## Young's modulus, transverse speed of sound and Poisson's ratio of crystals of four elements

This table holds calculated Young's modulus, transverse speed of sound and Poisson's ratio for 12 crystals of four elements. The method is PET-OMAD-S, and the program is UPET 0.3.1.

| crystal | structure | Young's modulus (GPa) | transverse speed of sound (km/s) | Poisson's ratio |
|---|---|---|---|---|
| Na3Li4AgS4 | P-43m | 27.2 | 2.01 | 0.374 |
| CdHgTeSe | R3m | 33.1 | 1.32 | 0.377 |
| K4Li4Se3S | I4mm | 39.2 | 2.41 | 0.241 |
| Li2Al2TeSe3 | C2 | 40.6 | 2.05 | 0.308 |
| Zn3CdTeSe3 | R3m | 61.4 | 2.05 | 0.316 |
| Al3Ga2InSb6 | P1 | 63.7 | 2.24 | 0.282 |
| GaCu2BTe4 | I-4 | 77.2 | 2.19 | 0.298 |
| Ga7SbAs5P | R3m | 90.5 | 2.63 | 0.259 |
| YScIn4N6 | Cm | 109.8 | 2.60 | 0.357 |
| Li2MoSnO6 | R3 | 201.7 | 3.98 | 0.228 |
| TaVWP3 | Cm | 308.8 | 3.54 | 0.249 |
| TiMoCN | P4/mmm | 349.0 | 4.36 | 0.278 |

Crystals with a higher transverse speed of sound mostly have a lower Poisson's ratio. YScIn4N6 and GaCu2BTe4 go against this. YScIn4N6 has the higher transverse speed of sound, 2.60 km/s to 2.19 km/s, while its Poisson's ratio of 0.357 is higher than the 0.298 of GaCu2BTe4.

Same transverse speed of sound within a small margin, 2.63 km/s for Ga7SbAs5P and 2.60 km/s for YScIn4N6, but a clear gap in Poisson's ratio: 0.259 and 0.357. The Poisson's ratio ranges from 0.228 for Li2MoSnO6 up to 0.377 for CdHgTeSe.